**Degree of spin polarisation near the Fermi level and maximum atomic spin moment of crystals of two elements**

For 6 crystals of two elements, the degree of spin polarisation near the Fermi level and maximum atomic spin moment were calculated with PBEsol in GPAW with local orbitals and collected in the table below. The geometries used here came from an earlier relaxation with PBE. The column of mean atomic masses was obtained from the formulas, not from the calculations.

| crystal | structure | degree of spin polarisation (%) | mean atomic mass (u) | max. spin moment of an atom (μB) |
|---|---|---|---|---|
| FeCo | CsCl type | 66 | 57 | 2.686 |
| Fe3Pt | Cu3Au type | 59 | 91 | 2.633 |
| CoCu3 | Fm-3m | 78 | 62 | 1.406 |
| CoRu | CsCl type | 49 | 80 | 1.375 |
| TiCo | CsCl type | 28 | 53 | 0.876 |
| BeCo | CsCl type | 51 | 34 | 0.396 |

The table showed a tendency for crystals of larger maximum atomic spin moment to have a higher degree of spin polarisation near the Fermi level. An exception was FeCo: its maximum atomic spin moment of 2.686 μB was larger than the 1.406 μB of CoCu3, yet its degree of spin polarisation near the Fermi level, 66 %, was lower than that of CoCu3, 78 %. The highest degree of spin polarisation near the Fermi level was calculated for CoCu3, at 78 %, and the lowest degree of spin polarisation near the Fermi level for TiCo, at 28 %.